### Band gap and electron affinity of films with (010) faces

This brief covers 15 films with (010) faces. Their band gap and electron affinity were calculated with LAK, run in VASP 6.6.1. The crystal structures had been relaxed beforehand with r2SCAN.

| crystal | crystal structure | film | band gap (eV) | electron affinity (eV) |
|---|---|---|---|---|
| BiSI(010) | Pnma | 8.4 Å | 2.513 | 3.807 |
| MgHf2O5(010) | Cmcm | 10.3 Å | 3.796 | 3.706 |
| PbF2(010) | Pnma | 3.9 Å | 5.161 | 1.944 |
| HfO2(010) | P2_1/c | 7.7 Å | 2.130 | 1.894 |
| TiGeO4(010) | Cmmm | 9.8 Å | 1.308 | 6.519 |
| Sr3P4(010) | Fdd2 | 12.9 Å | 1.278 | 2.165 |
| Mg5ZnO6(010) | Cmmm | 12.7 Å | 2.957 | 1.631 |
| LiBO2(010) | P2_1/c | 10.9 Å | 5.899 | 0.904 |
| MgSiN2(010) | Pna2_1 | 16.2 Å | 3.603 | 2.109 |
| NaNO2(010) | Imm2 | 10.8 Å | 2.411 | 4.268 |
| CaCl2(010) | Pnnm | 19.2 Å | 5.890 | 2.341 |
| Ta2O5(010) | Cmmm | 13.1 Å | 1.584 | 4.320 |
| HgP4(010) | P2_1/c | 15.6 Å | 0.902 | 4.332 |
| OsP2(010) | Pnnm | 8.8 Å | 0.418 | 5.078 |
| CuAgS(010) | Cmcm | 13.4 Å | 0.671 | 4.249 |

The band gap and the electron affinity broadly run in opposite directions: crystals with a larger band gap generally have a smaller electron affinity. MgHf2O5(010) and HfO2(010) run against this: MgHf2O5(010) has the larger band gap (3.796 eV against 2.130 eV), yet its electron affinity is larger, 3.706 eV against 1.894 eV.